Minimum direct gaps across a set of crystals that contain aluminium

Using FLEUR MaX-R8.1 with PBEsol, the minimum direct gaps were calculated for 11 crystals that contain aluminium. The table below shows what came out. These calculations did not relax the structures themselves. The structures had already been relaxed with PBE. The mean atomic mass is not a result of the calculations. It follows directly from the chemical formula.

```
crystal     structure  mean atomic mass (u)  minimum direct gap (eV)
Al5GaN6            Cm                  24.1                     3.51
Sc2Al3BiO9       Cmmm                  34.9                     2.01
Al4C3            R-3m                  20.6                     1.95
AlGaIn2O6       P-6m2                  42.2                     1.84
Al3InP4           R3m                  40.0                     1.80
ScAlBi2O6       P-6m2                  58.6                     1.52
Sc3AlN4          R-3m                  27.2                     1.45
ScAl2In3N6       P31m                  44.0                     1.20
AlGaInN3         Imm2                  42.3                     1.05
AlInAsP           R3m                  61.9                     0.56
AlGaSbAs          R3m                  73.3                     0.19
```

The minimum direct gap spans a range from 0.19 eV for AlGaSbAs up to 3.51 eV for Al5GaN6. These are the smallest and largest values in the table. There is a tendency in the table: where the mean atomic mass is higher, the minimum direct gap is usually smaller. It is a tendency, not a strict law, so some crystals may not follow it. AlGaIn2O6 does not follow this pattern. Its mean atomic mass of 42.2 u is higher than the 27.2 u of Sc3AlN4, yet its minimum direct gap, 1.84 eV, is larger than that of Sc3AlN4 (1.45 eV). Likewise, ScAlBi2O6 and AlGaInN3 do not fit the tendency. The mean atomic mass of ScAlBi2O6 (58.6 u) is higher than that of AlGaInN3 (42.3 u), while the minimum direct gap of ScAlBi2O6 (1.52 eV) is larger than the minimum direct gap of AlGaInN3 (1.05 eV).